This table gives calculated maximum atomic spin moment, mean nearest-neighbour distance, effective electron mass and density for 6 crystals that contain sulfur. The method is PBE, and the calculations were done in VASP.

| crystal | structure | max. spin moment of an atom (μB) | mean nearest-neighbour distance (Å) | electron mass (mₑ) | density (g/cm³) |
|---|---|---|---|---|---|
| MnCu2SiS4 | Pmn2_1 | 4.2 | 2.22 | 1.4 | 3.8 |
| CaZnCr4S8 | F-43m | 2.9 | 2.42 | 0.5 | 3.5 |
| MnZnCd2S4 | Cm | 4.3 | 2.42 | 0.1 | 4.2 |
| MnCd3S4 | Amm2 | 4.3 | 2.49 | 0.1 | 4.3 |
| NaCrS2 | C2/m | 2.8 | 2.54 | 0.7 | 3.2 |
| KCrSeS | R3m | 3.0 | 2.66 | 0.5 | 3.8 |

Of the crystals listed, 3 contain chromium. Their mean maximum atomic spin moment is 2.9 μB, while the remaining crystals average 4.3 μB. Crystals with a larger maximum atomic spin moment tend to have a higher density as well.